### Point defects in crystals that contain germanium and their distance to the site's neighbours, change in volume per atom and density of states near the Fermi level

We ran r2SCAN calculations in GPAW on 8 point defects in crystals that contain germanium, and what you see in the table are the resulting distance to the site's neighbours, change in volume per atom and density of states near the Fermi level.

<table>
<tr><th>crystal</th><th>crystal structure</th><th>defect</th><th>mean distance to neighbours (Å)</th><th>change in volume (%)</th><th>DOS within 0.4 eV of the Fermi level (states/eV per atom)</th></tr>
<tr><td>GeSn</td><td>P-3m1</td><td>25% P</td><td>2.541</td><td>-1.09</td><td>0.19</td></tr>
<tr><td>SrPd2Ge2</td><td>I4/mmm</td><td>25% As</td><td>2.589</td><td>-0.14</td><td>0.50</td></tr>
<tr><td>Mo3Ge</td><td>Pm-3n</td><td>Sn-doped, cell of 32 atoms</td><td>2.825</td><td>1.29</td><td>0.49</td></tr>
<tr><td>Ge</td><td>diamond</td><td>6.25% As</td><td>2.528</td><td>1.63</td><td>0.19</td></tr>
<tr><td>HfTiSi3Ge</td><td>C2</td><td>25% Sb</td><td>2.839</td><td>1.94</td><td>0.30</td></tr>
<tr><td>Si4GeC3</td><td>Amm2</td><td>16.7% B</td><td>1.993</td><td>2.41</td><td>0.09</td></tr>
<tr><td>PdIrGe</td><td>P4/nmm</td><td>Pb-doped, cell of 24 atoms</td><td>2.689</td><td>2.53</td><td>0.62</td></tr>
<tr><td>Si2GeC</td><td>Cm</td><td>25% N</td><td>2.118</td><td>4.90</td><td>0.14</td></tr>
</table>

Among these crystals, Pb-doped PdIrGe has the highest density of states near the Fermi level, 0.62 states/eV per atom, while Si4GeC3 with 16.7% B has the lowest, 0.09 states/eV per atom. If you sort by distance to the site's neighbours, you'll see that the density of states near the Fermi level mostly goes up along with it, so a larger distance to the site's neighbours tends to come with a higher density of states near the Fermi level.

If you compare HfTiSi3Ge with 25% Sb with SrPd2Ge2 with 25% As, it goes against the trend. HfTiSi3Ge with 25% Sb has the larger distance to the site's neighbours (2.839 Å against 2.589 Å), and still its density of states near the Fermi level (0.30 states/eV per atom) is lower than that of SrPd2Ge2 with 25% As (0.50 states/eV per atom). For the density of states near the Fermi level, the 3 crystals that contain silicon give a mean of 0.18 states/eV per atom, and all the others a mean of 0.40 states/eV per atom.